### Point defects in crystals that contain silver: change in volume per atom and distance to the site's neighbours

The following table brings together 12 point defects in crystals that contain silver, with change in volume per atom and distance to the site's neighbours for each, as calculated with SevenNet-0 in the program SevenNet 0.13.0.

```
crystal    crystal structure                                                             defect  change in volume (%)  mean distance to neighbours (Å)
Sc2TiAgN4              P-6m2                                                            6.25% C                   0.3                           2.1805
Ag2O                   Pn-3m                                                            12.5% F                   1.8                           2.2429
K2AgBi                  Cmcm                                                           12.5% Ge                  −1.2                           2.5615
Ag3AsS4               Pmn2_1                                                             25% Bi                   2.1                           2.5734
SrAgSeF               P4/nmm                                                           12.5% As                   0.2                           2.6832
AgI                    I-4m2  Te-doped, +3% biaxial strain in the (001) plane, cell of 32 atoms                   0.0                           2.7260
Al3Cu4Ag3               P3m1                                                           6.25% Pt                   0.5                           2.7744
Cu5AgSn2                Amm2                                         Li-doped, cell of 32 atoms                   0.3                           2.7972
AgPt                    R-3m                                                           6.25% Li                  −1.0                           2.8154
Al4Ag3                   R3m                                         Si-doped, cell of 28 atoms                  −0.3                           2.8792
Ag                       hcp                                                           4.17% In                   0.9                           2.9796
YMgAg                  P-62m                                         Ca-doped, cell of 27 atoms                   0.5                           3.3038
```

The change in volume per atom and the distance to the site's neighbours show no clear connection in this table. The largest change in volume per atom in the table belongs to Ag3AsS4 with 25% Bi, at 2.1 %, while K2AgBi with 12.5% Ge sits at the other end with −1.2 %.